This table contains calculated values of surface energy and band gap for 19 films with (11-20) faces. The calculations used PBE and were carried out in Quantum ESPRESSO 7.5.

| crystal | crystal structure | film | surface energy (J/m²) | band gap (eV) |
|---|---|---|---|---|
| TaMoCN(11-20) | P3m1 | 4.4 Å | 2.73 | 0.000 |
| TaNbAsP(11-20) | P3m1 | 6.7 Å | 2.13 | 0.000 |
| TaNbC2(11-20) | P-6m2 | 5.6 Å | 2.07 | 0.000 |
| BP(11-20) | wurtzite | 4.8 Å | 1.71 | 0.215 |
| HfWN2(11-20) | P-6m2 | 3.7 Å | 1.31 | 0.000 |
| TaWN2(11-20) | P3m1 | 6.1 Å | 1.15 | 0.000 |
| NiAg(11-20) | WC type | 8.2 Å | 0.98 | 0.000 |
| AgAu(11-20) | WC type | 5.8 Å | 0.89 | 0.000 |
| Ga3AsP2(11-20) | P3m1 | 5.9 Å | 0.71 | 0.461 |
| BaMnO3(11-20) | P6_3/mmc | 5.8 Å | 0.70 | 0.428 |
| In2SbP(11-20) | R-3m | 6.0 Å | 0.49 | 0.000 |
| Al4Sb2AsP(11-20) | R3m | 4.2 Å | 0.45 | 1.725 |
| NaBiTe2(11-20) | R-3m | 6.8 Å | 0.44 | 0.425 |
| ZnS(11-20) | P6_3mc | 5.8 Å | 0.43 | 2.628 |
| MgCdS2(11-20) | P3m1 | 8.2 Å | 0.41 | 2.450 |
| AlGaSbP(11-20) | R3m | 4.2 Å | 0.39 | 1.683 |
| B2PN(11-20) | R3m | 10.2 Å | 0.37 | 0.000 |
| MgCd2Te3(11-20) | P3m1 | 4.6 Å | 0.20 | 2.214 |
| Cd2AsCl(11-20) | P3m1 | 9.0 Å | 0.09 | 0.788 |

The largest value of surface energy is found for TaMoCN(11-20), the smallest for Cd2AsCl(11-20). The two values are 2.73 J/m² and 0.09 J/m². A larger band gap is mostly accompanied by a lower surface energy. Compare Ga3AsP2(11-20) (band gap 0.461 eV, surface energy 0.71 J/m²) with B2PN(11-20) (band gap 0.000 eV, surface energy 0.37 J/m²). Here the crystal with the larger band gap has the higher surface energy. Mean surface energy: 2.02 J/m² for the 4 crystals that contain tantalum, 0.64 J/m² for the remaining crystals.